**Table of maximum atomic spin moments for crystals that contain oxygen**

For 10 crystals that contain oxygen, the maximum atomic spin moments were calculated in VASP 6.6.1 with PBEsol, and the table collects the results. The structures had been relaxed beforehand with PBE. The mean atomic mass needed no calculation beyond the formula.

```
crystal     structure  max. spin moment of an atom (μB)  mean atomic mass (u)
SrMgVO4          I4mm                               0.8                    32
ZnCoNiO4         Imma                               0.8                    35
ZnFeO2         P4/mmm                               2.8                    38
La3TiAl2O9     P4/mmm                               0.5                    44
SrFeO2         P4/mmm                               2.9                    44
MgCd2Co3O6         Cm                               2.5                    43
TiAlO3            R3c                               0.9                    25
La2FeCoO6       Fm-3m                               3.5                    49
Hf2TiNbO8       I-4m2                               0.5                    52
VO2          P4_2/mnm                               1.0                    28
```

For the crystals that contain iron, 3 in all, the mean maximum atomic spin moment came to 3.1 μB. The others averaged 1.0 μB. We saw no clear link between the mean atomic mass and the maximum atomic spin moment of these crystals.

Calculations of this kind do not tell whether every crystal here can be made. Some of them exist only on paper.